## Films with (11-20) faces: ionisation energy and surface energy

The table below lists the ionisation energy and surface energy of 15 films with (11-20) faces, calculated with PBEsol in Quantum ESPRESSO 7.5.

| crystal | crystal structure | film | ionisation energy (eV) | surface energy (J/m²) |
|---|---|---|---|---|
| Al2O3(11-20) | R-3c | 9.5 Å | 7.0 | 2.1 |
| NbGaC2(11-20) | P-3m1 | 3.5 Å | 4.6 | 1.9 |
| SrCa3O4(11-20) | R-3m | 5.2 Å | 3.2 | 1.6 |
| ScAlO3(11-20) | R3m | 11.2 Å | 6.4 | 1.4 |
| Al2AsP(11-20) | R3m | 13.8 Å | 5.5 | 0.9 |
| CaCd2P2(11-20) | P-3m1 | 6.4 Å | 4.5 | 0.9 |
| ZnCdO2(11-20) | R3m | 8.4 Å | 5.7 | 0.7 |
| GaInP2(11-20) | R3m | 10.0 Å | 5.2 | 0.7 |
| Al4GaSb4P(11-20) | R3m | 8.5 Å | 4.9 | 0.6 |
| Ga3Sb2P(11-20) | P3m1 | 6.3 Å | 4.9 | 0.6 |
| Ga2SbP(11-20) | P3m1 | 4.1 Å | 5.4 | 0.4 |
| MgZn3CdS5(11-20) | R3m | 3.9 Å | 6.3 | 0.4 |
| ZnPbS2(11-20) | R3m | 3.9 Å | 5.3 | 0.3 |
| ZnCd3Se4(11-20) | P3m1 | 4.2 Å | 5.9 | 0.3 |
| CaHgI2F2(11-20) | R-3m | 7.8 Å | 6.3 | 0.0 |

At the upper end of the ionisation energy values is Al2O3(11-20) with 7.0 eV. At the lower end is SrCa3O4(11-20) with 3.2 eV. In this set of crystals, the surface energy and the ionisation energy do not appear to be related in any clear way. A mean ionisation energy of 4.7 eV is found for the 3 crystals that contain calcium, compared with 5.6 eV for the remainder.